The surface energy and mean nearest-neighbour distance shown here for 16 films with (10-10) faces that contain oxygen come from SevenNet-l3i5 calculations run in SevenNet 0.13.0.

```
crystal,crystal structure,film,surface energy (J/m²),mean nearest-neighbour distance (Å)
AlInCu2O4(10-10),P-3m1,8.1 Å,0.5,1.8949
LaYO3(10-10),R32,6.9 Å,0.7,2.2112
GaInO3(10-10),P6_3/mmc,5.8 Å,0.8,1.9762
ZnO(10-10),wurtzite,5.6 Å,0.8,1.9033
ScGa2InO6(10-10),P-3m1,8.6 Å,0.9,1.9717
InAgO2(10-10),R-3m,5.8 Å,0.9,2.0520
ScAl2InO6(10-10),P-3m1,11.2 Å,1.0,1.9134
Ce2ZrO6(10-10),P-3m1,6.6 Å,1.0,2.1267
InCuO2(10-10),R-3m,5.8 Å,1.1,1.8857
ScAl3O6(10-10),P-3m1,8.2 Å,1.1,1.8507
Ti6NO(10-10),P-31c,8.9 Å,1.1,2.0333
InAuO2(10-10),R-3m,4.8 Å,1.1,2.0386
MgO(10-10),wurtzite,8.6 Å,1.2,1.9355
MgZnO2(10-10),R-3m,5.2 Å,1.4,1.9501
Ti2O(10-10),CdI2 type,12.9 Å,1.5,2.0925
Sc2CO(10-10),R-3m,5.6 Å,2.4,2.0877
```

At 2.4 J/m², the surface energy of Sc2CO(10-10) is the highest surface energy here. The lowest surface energy is that of AlInCu2O4(10-10), at 0.5 J/m². Sorting by mean nearest-neighbour distance doesn't bring the surface energy into any clear order here. Compare Ti2O(10-10) and Sc2CO(10-10): almost the same mean nearest-neighbour distance, at 2.0925 Å and 2.0877 Å, but a surface energy of 1.5 J/m² against 2.4 J/m².